The table below gives the calculated band gaps of 10 crystals with the zinc-blende structure, obtained with PBE+SOC in Elk. The geometries used here come from an earlier relaxation with PBE. Unlike the other columns, the mean atomic mass comes straight from the formula rather than from the calculations.

| crystal | band gap (eV) | mean atomic mass (u) |
|---|---|---|
| MgO | 3.5 | 20 |
| MgS | 3.3 | 28 |
| MgSe | 2.4 | 52 |
| MgTe | 2.1 | 76 |
| GaP | 1.5 | 50 |
| SiGe | 0.6 | 50 |
| CdTe | 0.3 | 120 |
| TiGe | 0.2 | 60 |
| GeSn | 0.0 | 96 |
| TaGe | 0.0 | 127 |

The band gap decreases step by step along MgO 3.5 eV, MgS 3.3 eV, MgSe 2.4 eV, MgTe 2.1 eV, in which only one element changes down its group. The band gap generally runs against the mean atomic mass: where one is higher, the other is usually smaller.

The tendency does not hold for MgTe against SiGe: the mean atomic mass is higher for MgTe (76 u against 50 u), whereas its band gap is larger (2.1 eV against 0.6 eV). The 4 crystals that contain magnesium have a mean band gap of 2.8 eV, against 0.4 eV for the rest.